### Computed formation energies of crystals that contain tellurium

Here we list formation energies for 17 crystals that contain tellurium. The calculations used r2SCAN+D3(BJ) and were run in GPAW. Mean atomic mass comes from the chemical formula, not from the calculations.

<table>
<tr><th>crystal</th><th>structure</th><th>formation energy (eV/atom)</th><th>mean atomic mass (u)</th></tr>
<tr><td>Ti5TeSe8S</td><td>P3m1</td><td>−1.28</td><td>68.7</td></tr>
<tr><td>Hf2SnTeS5</td><td>P3m1</td><td>−1.31</td><td>84.8</td></tr>
<tr><td>Sc6Te7Se2</td><td>C2/m</td><td>−1.52</td><td>88.1</td></tr>
<tr><td>NbReTe2S2</td><td>Pmn2_1</td><td>−0.61</td><td>99.7</td></tr>
<tr><td>TiTe2</td><td>P6_3/mmc</td><td>−0.72</td><td>101.0</td></tr>
<tr><td>InSbTe2S</td><td>R3m</td><td>−0.34</td><td>104.8</td></tr>
<tr><td>Sb2AsTeSe</td><td>C2/m</td><td>−0.11</td><td>105.0</td></tr>
<tr><td>Nb4Te7S</td><td>P3m1</td><td>−0.59</td><td>108.1</td></tr>
<tr><td>Sb4Te3Se3</td><td>C2/m</td><td>−0.19</td><td>110.7</td></tr>
<tr><td>NbWTe2Se2</td><td>P3m1</td><td>−0.53</td><td>115.0</td></tr>
<tr><td>WMoTe2Se2</td><td>Pm</td><td>−0.45</td><td>115.5</td></tr>
<tr><td>Bi2TeS2</td><td>I4_1md</td><td>−0.17</td><td>121.9</td></tr>
<tr><td>Bi3SbTe2Se2S2</td><td>Cm</td><td>−0.36</td><td>122.6</td></tr>
<tr><td>BiSbTeSe2</td><td>R3m</td><td>−0.26</td><td>123.3</td></tr>
<tr><td>W4Te3Se5</td><td>P3m1</td><td>−0.41</td><td>126.1</td></tr>
<tr><td>Tl8TeSe4S3</td><td>P3m1</td><td>−0.25</td><td>135.9</td></tr>
<tr><td>Bi2Sb2Te5Se</td><td>C2/m</td><td>−0.22</td><td>137.8</td></tr>
</table>

The formation energy is highest for Sb2AsTeSe and lowest for Sc6Te7Se2. The values are −0.11 eV/atom and −1.52 eV/atom. The table shows a trend. Where the mean atomic mass is higher, the formation energy is mostly higher. The trend does not hold for W4Te3Se5 and Sb2AsTeSe. Mean atomic mass: 126.1 u for W4Te3Se5, 105.0 u for Sb2AsTeSe. Formation energy: −0.41 eV/atom for W4Te3Se5, −0.11 eV/atom for Sb2AsTeSe. So W4Te3Se5 has the higher mean atomic mass, but its formation energy is lower. 6 crystals in the table contain antimony. Their mean formation energy is −0.25 eV/atom, against −0.71 eV/atom for the rest.